We calculated the density and volume per atom of 12 crystals that contain indium with PET-OMat-S in UPET 0.3.1. The table collects the results. The column of mean atomic mass comes from the formula, not from the calculations.

```
crystal               density (g/cm³)  mean atomic mass (u)  volume per atom (Å³)
Al2Ga5InN8 (I-4m2)               5.45                 39.34                  12.0
YSc2In2N5 (I4mm)                 6.18                 47.85                  12.9
TaInSn2O6 (P4/mmm)               7.44                 62.92                  14.0
InCuO2 (P3m1)                    6.08                 52.59                  14.4
Rb2KInF6 (Fm-3m)                 3.63                 43.88                  20.1
GaInP2 (Cm)                      4.35                 61.62                  23.5
AlIn2BAs4 (P3m1)                 4.89                 70.89                  24.1
GaInAsP (I2_12_12_1)             4.82                 72.61                  25.0
Sc2AlGa4InAs8 (Pm)               4.45                 69.37                  25.9
Ga3InHg2Se8 (C2)                 5.71                 96.92                  28.2
La2GaIn (P4/mmm)                 6.63                115.59                  29.0
AlGa4InSb6 (Cm)                  5.12                 95.94                  31.1
```

Crystals with a larger volume per atom tend to have a higher mean atomic mass. Compared with TaInSn2O6, Rb2KInF6 has the larger volume per atom (20.1 Å³ against 14.0 Å³), yet its mean atomic mass is lower, at 43.88 u against 62.92 u. Crystals that contain gallium (7 in the table) average 25.0 Å³ in volume per atom, the others 17.1 Å³. Among these crystals, AlGa4InSb6 has the largest volume per atom, at 31.1 Å³, and Al2Ga5InN8 the smallest volume per atom, at 12.0 Å³.